UPET was used to compute the formation energy and mean nearest-neighbour distance of 15 crystals of space group Pn-3m with PET-OMAD-S. The table collects the results.

| crystal | formation energy (eV/atom) | mean nearest-neighbour distance (Å) |
|---|---|---|
| NaLi3S2 | -1.221 | 2.575 |
| NaLi3Te2 | -0.953 | 2.907 |
| Na3LiTe2 | -0.899 | 3.071 |
| Mg3As2 | -0.442 | 2.668 |
| Ga3CdPt2 | -0.420 | 2.618 |
| Al3GaAu2 | -0.385 | 2.606 |
| Mg3Sb2 | -0.252 | 2.856 |
| GaCd3Pt2 | -0.232 | 2.707 |
| Cu2S | -0.021 | 2.110 |
| Ag2S | 0.037 | 2.311 |
| Cd3As2 | 0.116 | 2.745 |
| Cd3Sb2 | 0.149 | 2.900 |
| Cd3P2 | 0.152 | 2.660 |
| Cd3Bi2 | 0.219 | 2.980 |
| Hg3As2 | 0.296 | 2.780 |

At the top for mean nearest-neighbour distance stands Na3LiTe2, with 3.071 Å. At the bottom stands Cu2S, with 2.110 Å. In this set, the mean nearest-neighbour distance does not track the formation energy. The two seem unrelated. Look at Cd3P2 2.660 Å, Cd3As2 2.745 Å, Cd3Sb2 2.900 Å, Cd3Bi2 2.980 Å. Only one element changes, down a single group, and the mean nearest-neighbour distance goes up every time.